**Computed minimum direct gap, minimum optical phonon frequency and isotopically pure lattice thermal conductivity at 300 K for crystals of space group Imma**

This table lists 9 crystals of space group Imma with their minimum direct gap, minimum optical phonon frequency and isotopically pure lattice thermal conductivity at 300 K. All values were calculated with PBEsol in the unnamed code.

```
crystal   minimum direct gap (eV)  min. optical phonon at Γ (cm⁻¹)  lattice thermal conductivity at 300 K, single isotopes (W/(m K))
Mg2SnO4                       2.7                           116.62                                                              22.4
PtSnS4                        1.0                            70.36                                                              14.8
InGaZnO4                      1.6                            86.69                                                              13.6
PtSnSe4                       0.3                            53.59                                                               8.1
Ca2SnO4                       2.6                           109.63                                                              11.9
Zn2SnO4                       0.9                            73.51                                                              12.5
GaInCdO4                      1.1                            94.26                                                              11.5
Cd2SnO4                       0.3                            57.97                                                               8.4
MgGaInO4                      2.2                            93.18                                                              15.2
```

The highest minimum optical phonon frequency in the table belongs to Mg2SnO4, at 116.62 cm⁻¹, and the lowest to PtSnSe4, at 53.59 cm⁻¹. On the whole, minimum optical phonon frequency follows minimum direct gap: where the minimum direct gap is larger, the minimum optical phonon frequency tends to be higher. Against this tendency, PtSnS4 has a larger minimum direct gap than Zn2SnO4 (1.0 eV against 0.9 eV) but a lower minimum optical phonon frequency (70.36 cm⁻¹ against 73.51 cm⁻¹).